**Calculated values of mean nearest-neighbour distance and band gap across crystals that contain lithium**

The table lists the mean nearest-neighbour distance and band gap of 21 crystals that contain lithium. We calculate all values with PBEsol in VASP 6.6.1.

```
crystal              structure  mean nearest-neighbour distance (Å)  band gap (eV)
KLiTe                   P4/nmm                                 3.06           2.47
LiBiO3                     R32                                 2.02           0.24
Li2Sb2Se3S                  P1                                 2.69           0.00
Li3La               Cu3Au type                                 3.33           0.00
LiMgAgTe2                 C2/m                                 2.87           0.00
NaLiBi2Te4               I-4m2                                 3.09           0.35
LiTa2CuO6                  R32                                 1.97           0.92
Li2MoGeS6                  R-3                                 2.38           0.00
Li3Si2                  P4/mbm                                 2.51           0.00
LiWO3         cubic perovskite                                 2.09           0.00
Rb2LiBiCl6              P4/mmm                                 2.78           1.50
LiTlIr2               P6_3/mmc                                 2.60           0.00
LiZr                    P4/nmm                                 3.01           0.00
Li2TeH2O                    Pm                                 1.58           0.32
BaCaLi2H6                Fm-3m                                 2.04           1.73
LiAlPCl                 P6_3mc                                 2.33           0.00
Ca2LiTl                Heusler                                 3.30           0.00
Li3MgAl4                 P-4m2                                 2.79           0.00
Li12ReMoN8               P-4m2                                 1.97           0.00
K2Li8NbSbO10                P1                                 1.99           3.62
LiNbBr6                    R-3                                 2.54           1.21
```

The mean nearest-neighbour distance ranges from 1.58 Å for Li2TeH2O to 3.33 Å for Li3La. No systematic connection between mean nearest-neighbour distance and band gap appears in these data. Rb2LiBiCl6 and Li3MgAl4 have nearly the same mean nearest-neighbour distance (2.78 Å and 2.79 Å) but clearly different band gap (1.50 eV and 0.00 eV).

These calculations do not show whether all of these crystals can be made, and some of them exist only on paper.